**Films with (11-20) faces compared by surface energy and mean nearest-neighbour distance**

The rows hold 12 films with (11-20) faces. Their surface energy and mean nearest-neighbour distance are calculated values, obtained with MACE-MPA-0+D3(BJ) in MACE 0.3.16.

```
crystal           crystal structure   film  surface energy (J/m²)  mean nearest-neighbour distance (Å)
GaAlN2(11-20)                  P3m1  9.4 Å                    2.2                               1.8703
MgZnO2(11-20)                  P3m1  8.2 Å                    1.5                               1.9404
LuGaO3(11-20)                   R3c  5.4 Å                    1.4                               1.9641
YScAlN3(11-20)                 P3m1  9.5 Å                    2.3                               2.0455
Mg3ZnO4(11-20)                 R-3m  7.5 Å                    2.4                               2.0523
ScInO3(11-20)                  P3m1  6.7 Å                    1.7                               2.0632
LaAgO2(11-20)              P6_3/mmc  5.8 Å                    1.0                               2.1209
LaLuO3(11-20)                  P3m1  5.6 Å                    1.4                               2.1736
MgZnSeS(11-20)                 P3m1  6.1 Å                    0.6                               2.3647
MgZnSe2(11-20)                 P3m1  8.2 Å                    0.5                               2.4503
Al4GaSb4P(11-20)                R3m  6.4 Å                    0.7                               2.5385
Mg4Te3Se(11-20)                P3m1  9.0 Å                    0.4                               2.6612
```

Surface energy and mean nearest-neighbour distance run in opposite directions, as a rule. A higher surface energy mostly comes with a smaller mean nearest-neighbour distance. Mg3ZnO4(11-20) breaks the tendency. With 2.4 J/m², its surface energy is higher than the 1.5 J/m² of MgZnO2(11-20). Its mean nearest-neighbour distance of 2.0523 Å is larger than the 1.9404 Å of MgZnO2(11-20). Here too the tendency fails. The surface energy of ScInO3(11-20) (1.7 J/m²) is higher than that of LuGaO3(11-20) (1.4 J/m²), but the mean nearest-neighbour distance of ScInO3(11-20) (2.0632 Å) is larger than that of LuGaO3(11-20) (1.9641 Å). Mg4Te3Se(11-20) has the largest mean nearest-neighbour distance in the table, 2.6612 Å. GaAlN2(11-20) has the smallest mean nearest-neighbour distance, 1.8703 Å.